Each row holds one of 11 films that contain tantalum. The columns give density of states near the Fermi level and work function. The values come from calculations with RPBE in VASP. Relaxation of the structures was done separately, with PBE.

```
crystal              crystal structure                     film  DOS within 0.2 eV of the Fermi level (states/eV per atom)  work function (eV)
TaW(010)                          Cmmm                    6.9 Å                                                        1.0               4.689
TaPtWSi2Ge(100)                      –   8 Å, Pt at the surface                                                        0.7               4.652
Ta2AsP(010)                       Imm2                    8.5 Å                                                        0.7               4.590
Ta2WMoSi8(010)                    Cmm2                   12.0 Å                                                        0.5               4.233
TiTaSi3Ge(100)                      C2                    4.3 Å                                                        0.5               4.206
TaVWSi6(001)                         –   13 Å, V at the surface                                                        0.6               4.189
Ta2WSi6(001)                         –  13 Å, Ta at the surface                                                        0.6               3.955
TaCo3Ir3Si3Ge2(100)                  –  14 Å, Ta at the surface                                                        0.5               3.914
TaNbC2(11-20)                     R-3m                    9.5 Å                                                        0.4               3.727
TaNbWC3(010)                      Imm2                    8.9 Å                                                        0.6               3.651
HfTaWSi6(001)                        –  13 Å, Hf at the surface                                                        0.4               3.264
```

In most pairs of crystals, the one with the larger work function also has the higher density of states near the Fermi level. One exception is Ta2WMoSi8(010). Its work function of 4.233 eV exceeds the 3.955 eV of Ta2WSi6(001). Its density of states near the Fermi level, 0.5 states/eV per atom, is nevertheless lower than the 0.6 states/eV per atom of Ta2WSi6(001). TiTaSi3Ge(100) and TaNbWC3(010) form another exception. TiTaSi3Ge(100) has the larger work function of the two, at 4.206 eV against 3.651 eV. Its density of states near the Fermi level, however, is lower than that of TaNbWC3(010), at 0.5 states/eV per atom against 0.6 states/eV per atom. At 4.689 eV, TaW(010) has the largest work function in the table. At the other end stands HfTaWSi6(001), with 3.264 eV. The work function hardly separates TaW(010) (4.689 eV) from TaPtWSi2Ge(100) (4.652 eV). The density of states near the Fermi level does, at 1.0 states/eV per atom against 0.7 states/eV per atom.